Computed transverse speed of sound, minimum optical phonon frequency and bulk modulus for crystals of space group P2_1/c

For 11 crystals of space group P2_1/c I ran SevenNet-0 calculations in SevenNet to get the transverse speed of sound, minimum optical phonon frequency and bulk modulus. The values are in the table.

```
crystal     transverse speed of sound (km/s)  min. optical phonon at Γ (cm⁻¹)  bulk modulus (GPa)
HfZn2SiO6                              3.652                             50.8               220.1
TaNbO4                                 2.944                            -96.3               212.9
HfNbO4                                 2.885                             34.3               203.7
HfTaO4                                 2.492                            -32.8               200.6
HfMoO4                                 2.886                             85.1               179.1
SrLa2SnO6                              2.587                             57.4                83.0
BiSbO4                                 2.103                             38.7                80.4
LuScAl2S6                              2.781                             27.4                69.8
MgCoTe4                                1.654                             38.6                55.3
Na2CuSi2O6                             2.631                             67.2                39.7
GeSnN2                                 1.718                             66.2                33.7
```

The transverse speed of sound and the bulk modulus tend to rise together in this table, although a few rows break the pattern. Compare LuScAl2S6 and HfTaO4. The transverse speed of sound of LuScAl2S6 is higher (2.781 km/s against 2.492 km/s), and still its bulk modulus is lower (69.8 GPa against 200.6 GPa). Na2CuSi2O6 and BiSbO4 also go against the trend. Na2CuSi2O6 has the higher transverse speed of sound of the two (2.631 km/s against 2.103 km/s), but its bulk modulus is lower than that of BiSbO4 (39.7 GPa against 80.4 GPa).

In the phonon table below, a negative frequency stands for an imaginary one. I read any such entry as a sign that the structure is not stable in this form. A caveat: calculations of this kind don't show which of these crystals can be made, and a few exist only in theory.